# Crystals that contain iodine: minimum direct gaps

I ran 9 crystals that contain iodine through GPAW at the PBE level. The table gives their minimum direct gaps. All crystal structures come from an earlier relaxation with rev-vdW-DF2. The mean atomic mass column comes straight from the formula, not from the calculations.

| crystal | minimum direct gap (eV) | mean atomic mass (u) |
|---|---|---|
| TlI (Cmcm) | 2.0 | 166 |
| PbI2 (Cmce) | 2.3 | 154 |
| PbI2 (R-3m) | 2.2 | 154 |
| CdPbI4 (P2/m) | 2.4 | 138 |
| CdGe2I6 (P-3m1) | 2.1 | 113 |
| ZnI2 (R-3m) | 1.9 | 106 |
| In2ICl (Amm2) | 1.2 | 98 |
| Ge2IN (Pmn2_1) | 1.0 | 72 |
| Na2ICl (Amm2) | 3.3 | 52 |

In this set, mean atomic mass and minimum direct gap look unrelated. Of all these crystals, Na2ICl has the largest minimum direct gap and Ge2IN the smallest. The values are 3.3 eV and 1.0 eV.